## Fermi velocity and density of states near the Fermi level for a set of crystals that contain hafnium

Calculations with PBEsol in SIESTA have given us the Fermi velocity and density of states near the Fermi level of 11 crystals that contain hafnium, which are set out in the table below. Structural relaxation had already been carried out with r2SCAN before these values were calculated. We list the mean atomic mass only for reference, since it follows from the chemical formula and not from the calculations.

```
crystal             mean Fermi velocity (×10⁵ m/s)  DOS within 0.2 eV of the Fermi level (states/eV per atom)  mean atomic mass (u)
Hf2N (CdI2 type)                              3.01                                                        0.8                 123.7
HfMoCN (P3m1)                                 3.25                                                        0.7                  75.1
HfAg3 (Cu3Au type)                            3.30                                                        1.2                 125.5
HfMoSiC (R3m)                                 3.43                                                        0.4                  78.6
HfMoN2 (P-3m1)                                3.87                                                        0.3                  75.6
HfVCN (R3m)                                   4.04                                                        0.5                  63.9
HfVN2 (R-3m)                                  4.42                                                        0.5                  64.4
HfTaN2 (P-6m2)                                5.00                                                        0.3                  96.9
HfMoCN (R3m)                                  5.26                                                        0.4                  75.1
BaHfAs2 (R-3m)                                5.68                                                        0.2                 116.4
HfNbCN (R3m)                                  6.70                                                        0.3                  74.4
```

Of all the entries, HfAg3 shows the highest density of states near the Fermi level, namely 1.2 states/eV per atom, and BaHfAs2 the lowest, namely 0.2 states/eV per atom. On the whole, crystals with a higher density of states near the Fermi level tend to have a lower Fermi velocity, although the trend is not without exceptions. Against this trend, HfMoCN (R3m) combines a higher density of states near the Fermi level than HfMoN2 (0.4 states/eV per atom versus 0.3 states/eV per atom) with a Fermi velocity that is higher (5.26 ×10⁵ m/s versus 3.87 ×10⁵ m/s).